For 6 crystals with the hcp structure, the density and lattice parameter a were calculated with r2SCAN+rVV10 using the unnamed code. The results are given in the table.

```
crystal  density (g/cm³)  a (Å)
Y                  4.465  3.670
Pt                21.284  2.725
Pd                11.957  2.725
Rh                12.534  2.695
Ru                12.540  2.693
Ni                 9.359  2.434
```

The density and the lattice parameter a show no systematic relation here. The lattice parameter a ranges from 2.434 Å for Ni to 3.670 Å for Y.